### Point defects in crystals that contain indium compared by distance to the site's neighbours, maximum gap near the Fermi level and change in volume per atom

Here 6 point defects in crystals that contain indium are set side by side by their distance to the site's neighbours, maximum gap near the Fermi level and change in volume per atom. Every value was computed with PBE+D3 using CP2K.

```
crystal,crystal structure,defect,mean distance to neighbours (Å),max. gap near the Fermi level (eV),change in volume (%)
GaInS2,R3m,"Sn-doped, cell of 28 atoms",2.7212,0.5,2.894
Cs2InAgCl6,Fm-3m,16.7% Se,2.6290,0.2,3.001
Ga2InAsP2,P3m1,12.5% Si,2.4617,0.5,0.457
GaIn2P3,P3m1,"Ge-doped, cell of 24 atoms",2.4232,0.4,-0.764
InGaZnO4,R3m,25% F,2.2322,0.7,10.748
Ga3InN4,Pmn2_1,16.7% Sn,2.1412,0.3,5.859
```

No consistent relation between the maximum gap near the Fermi level and the change in volume per atom emerges from these values. The largest maximum gap near the Fermi level in the table belongs to InGaZnO4 with 25% F, at 0.7 eV, while Cs2InAgCl6 with 16.7% Se sits at the other end with 0.2 eV.